**Table of lattice parameter c, maximum atomic spin moment, density and volume per atom for crystals of space group Cmcm that contain oxygen**

The table below gives the lattice parameter c, maximum atomic spin moment, density and volume per atom for 7 crystals of space group Cmcm that contain oxygen, all of them calculated with PBE in SIESTA.

| crystal | c (Å) | max. spin moment of an atom (μB) | density (g/cm³) | volume per atom (Å³) |
|---|---|---|---|---|
| CaFeSO | 5.760 | 3.44 | 3.69 | 16.22 |
| CaCoSO | 5.659 | 2.25 | 3.92 | 15.58 |
| KLaCrO4 | 5.353 | 1.83 | 5.23 | 13.34 |
| NaVNiO4 | 6.743 | 1.56 | 3.95 | 11.81 |
| CrNiO4 | 6.207 | 1.47 | 4.12 | 11.74 |
| CdIrO3 | 7.250 | 0.35 | 10.11 | 11.59 |
| VPO4 | 6.405 | 1.89 | 3.68 | 10.98 |

At 3.44 μB, the maximum atomic spin moment of CaFeSO is the largest in the table. The smallest maximum atomic spin moment, 0.35 μB, belongs to CdIrO3. As a rule, though not without exception, a crystal with a larger maximum atomic spin moment has a lower density here. I find a departure from this tendency in CaFeSO and VPO4. The maximum atomic spin moment is 3.44 μB for CaFeSO and 1.89 μB for VPO4, so it is larger for CaFeSO, yet the density of CaFeSO, 3.69 g/cm³, is higher than the 3.68 g/cm³ of VPO4. Volumes calculated with PBE tend to be somewhat larger than measured ones, so the corresponding densities are expected to be slightly low. I note that such calculations cannot tell whether each of these crystals can actually be made, and some exist only as hypothetical structures.